The table below lists the calculated density and mean nearest-neighbour distance of 7 crystals of space group P-6m2 that contain antimony, obtained with PBE in the unnamed plane-wave code.

| crystal | density (g/cm³) | mean nearest-neighbour distance (Å) |
|---|---|---|
| Al4SbPS3 | 3.12 | 2.4566 |
| Na6BiSb | 3.17 | 3.1577 |
| Li6BiSb | 3.78 | 2.7355 |
| In6BiSb | 6.71 | 3.1756 |
| K6BiSb | 2.59 | 3.5990 |
| HfTiSbP | 8.09 | 2.6048 |
| GaTl6Sb | 9.65 | 3.3262 |

- At the top of the range stands GaTl6Sb, with a density of 9.65 g/cm³. At the bottom stands K6BiSb, with 2.59 g/cm³.
- If the crystals are sorted by density, the mean nearest-neighbour distance column does not follow in any clear way.
- Splitting the table helps. For the 4 crystals that contain bismuth, the mean density is 4.06 g/cm³, and for the remaining ones it is 6.95 g/cm³.
- Similar density does not guarantee similar mean nearest-neighbour distance, as Al4SbPS3 (3.12 g/cm³, 2.4566 Å) and Na6BiSb (3.17 g/cm³, 3.1577 Å) show.